Computed values for films that contain tellurium: mean nearest-neighbour distance and surface energy

Here we turn to 12 films that contain tellurium, whose mean nearest-neighbour distance and surface energy were calculated with CHGNet 0.3.0. All calculations were made in the chgnet package, and the table below sets out the results.

```
crystal           crystal structure    film  mean nearest-neighbour distance (Å)  surface energy (J/m²)
RbSmTe2(11-20)                 R-3m   4.6 Å                                 3.17                    0.3
SnPbTeSe(11-20)                 R3m   8.8 Å                                 2.85                    0.1
CrTe(10-10)               NiAs type  14.3 Å                                 2.80                    0.2
Mg5Te3Se2(100)                 C2/m   9.2 Å                                 2.76                    0.2
MnPdTe2(10-10)                P-3m1   7.1 Å                                 2.75                    0.1
MgCdTe2(11-20)                  R3m   9.2 Å                                 2.75                    0.1
PdTe2(10-10)              CdI2 type  10.6 Å                                 2.69                    0.2
Mg2Zn2CdTe5(010)               Imm2   6.7 Å                                 2.69                    0.1
ZnTe(110)               zinc blende  13.1 Å                                 2.64                    0.1
Zn2CdTe3(11-20)                P3m1   4.5 Å                                 2.62                    0.1
ZnHgTeSe(11-20)                 R3m   4.4 Å                                 2.52                    0.1
GaAuTeS(11-20)                  R3m   4.3 Å                                 2.40                    0.0
```

Of all the crystals in the table, RbSmTe2(11-20) has the largest mean nearest-neighbour distance, 3.17 Å, and GaAuTeS(11-20) the smallest, 2.40 Å. On the whole, the surface energy is higher where the mean nearest-neighbour distance is larger. This is a tendency, not a strict law. Compare SnPbTeSe(11-20) with PdTe2(10-10). The mean nearest-neighbour distance is 2.85 Å for SnPbTeSe(11-20) and 2.69 Å for PdTe2(10-10), so that of SnPbTeSe(11-20) is larger. Even so, the surface energy of SnPbTeSe(11-20), 0.1 J/m², is lower than that of PdTe2(10-10), 0.2 J/m².